# Point defects in crystals that contain copper: change in volume per atom and distance to the site's neighbours

Listed below are 8 point defects in crystals that contain copper together with their change in volume per atom and distance to the site's neighbours, as calculated in the unnamed plane-wave code at the PBEsol level.

```
crystal     crystal structure                      defect  change in volume (%)  mean distance to neighbours (Å)
Al3Cu3Ag                  R3m                    16.7% Sn                 6.248                            3.111
Cu3BiSe4                I-42m  Sn-doped, cell of 32 atoms                -1.010                            2.603
Ba2CuHgS4              P4/mmm  Se-doped, cell of 32 atoms                 0.674                            2.430
InCuO2                   R-3m   S-doped, cell of 28 atoms                 3.577                            2.013
InCuSe2                 I-42d  Pd-doped, cell of 32 atoms                -1.963                            2.458
ZnCu2GeTe4                I-4  Li-doped, cell of 40 atoms                -0.465                            2.630
In3CuP2Te2              P-4m2  Ge-doped, cell of 32 atoms                 0.528                            2.574
CuPt7                   Fm-3m  Pd-doped, cell of 32 atoms                -0.145                            2.740
```

The distance to the site's neighbours ranges from 2.013 Å for S-doped InCuO2 up to 3.111 Å for Al3Cu3Ag with 16.7% Sn. Sorting the crystals by change in volume per atom does not bring any clear order to the distance to the site's neighbours.